## Calculated band gaps of crystals that contain oxygen

Calculated values of band gaps for 11 crystals that contain oxygen follow. Method: rSCAN. Program: GPAW. Structures had been relaxed with LDA before these calculations. Mean atomic mass is derived from composition and is not a calculated result.

| crystal | structure | mean atomic mass (u) | band gap (eV) |
|---|---|---|---|
| TaVO5 | Pm | 44.6 | 1.04 |
| SnO2 | P4_2/nmc | 50.2 | 1.78 |
| BaSnO3 | cubic perovskite | 60.8 | 1.87 |
| TaSbO5 | Pm | 54.7 | 2.19 |
| LuTaO4 | P-4m2 | 70.0 | 2.39 |
| ScTaO4 | P-4m2 | 48.3 | 3.03 |
| ScGaIn2O6 | R3 | 44.0 | 3.23 |
| BaZrO3 | cubic perovskite | 55.3 | 3.77 |
| ZrO2 | P4_2/nmc | 41.1 | 4.57 |
| HfO2 | P4_2/nmc | 70.2 | 5.21 |
| Si3GeO8 | R3m | 23.7 | 5.54 |

- The largest band gap belongs to Si3GeO8 (5.54 eV), the smallest band gap to TaVO5 (1.04 eV).
- Knowing the mean atomic mass says little here about the band gap.
- The mean atomic mass of TaVO5 (44.6 u) nearly matches that of ScGaIn2O6 (44.0 u), while the band gap differs clearly, 1.04 eV against 3.23 eV.
- The 4 crystals that contain tantalum have a mean band gap of 2.16 eV, the others one of 3.71 eV.